# Films that contain tellurium: ionisation energy, electron affinity and band gap

For 8 films that contain tellurium, ionisation energy, electron affinity and band gap were calculated with PBEsol+D3 using SIESTA 5.4.2. The results are given below.

```
crystal          crystal structure                    film  ionisation energy (eV)  electron affinity (eV)  band gap (eV)
Zn2TeSe(10-10)                   –  7 Å, Se at the surface                   5.799                    3.65            2.1
Zn3Te2Se(11-20)               P3m1                   6.4 Å                   5.371                    3.67            1.7
ZnHg2Te3(010)                 Imm2                  13.8 Å                   5.078                    4.18            0.9
ZnTe(10-10)                      –  7 Å, Te at the surface                   5.236                    3.29            1.9
HgCdTe2(100)                Pmn2_1                   6.9 Å                   5.198                    3.41            1.8
Hg5TeSe4(100)                I-4m2                   6.6 Å                   5.159                    4.28            0.9
CdTe(11-20)               wurtzite                   6.9 Å                   5.378                    3.28            2.1
HgTe(10-10)               wurtzite                   4.0 Å                   4.991                    3.50            1.5
```

Of all entries, Zn2TeSe(10-10) shows the highest ionisation energy (5.799 eV) and HgTe(10-10) the lowest (4.991 eV). The data show a tendency for band gap to increase with ionisation energy: entries with a higher ionisation energy mostly have a larger band gap. Hg5TeSe4(100) and HgTe(10-10) do not follow this tendency. Hg5TeSe4(100) has the higher ionisation energy (5.159 eV against 4.991 eV), but its band gap is smaller (0.9 eV against 1.5 eV). Mean ionisation energy: 5.107 eV for the 4 crystals that contain mercury, 5.446 eV for the remaining ones.